The table lists the density of states near the Fermi level and volume per atom of 12 crystals that contain nitrogen, calculated with revPBE in VASP.

```
crystal    structure  DOS within 0.2 eV of the Fermi level (states/eV per atom)  volume per atom (Å³)
NbN          WC type                                                       0.11                 11.03
TiTa2N3          P-6                                                       0.25                 11.35
ZrHf3N4        Pm-3m                                                       0.33                 11.92
ZrN        rock salt                                                       0.35                 12.27
TaWMo2N2        P4mm                                                       0.37                 12.39
Hf3TiN4        Pm-3m                                                       0.40                 11.39
Mg2MoN2F       P-6m2                                                       0.41                 11.87
ZrNbN2        P4/mmm                                                       0.45                 11.57
Mg2MoIN2       P-6m2                                                       0.47                 16.14
Mg2MoN2Cl      P-6m2                                                       0.49                 13.72
Hf2TaWN2        P4mm                                                       0.84                 14.71
Ni2BrN          P3m1                                                       1.03                 14.98
```

Of all entries, Mg2MoIN2 has the largest volume per atom, 16.14 Å³, and NbN the smallest, 11.03 Å³. The density of states near the Fermi level generally follows the volume per atom: a larger volume per atom mostly comes with a higher density of states near the Fermi level. Compare ZrHf3N4 and Hf3TiN4: the volume per atom is 11.92 Å³ for ZrHf3N4 and 11.39 Å³ for Hf3TiN4, yet the density of states near the Fermi level of ZrHf3N4, 0.33 states/eV per atom, is lower than that of Hf3TiN4, 0.40 states/eV per atom. The mean volume per atom is 13.91 Å³ among the 3 crystals that contain magnesium and 12.40 Å³ among the others.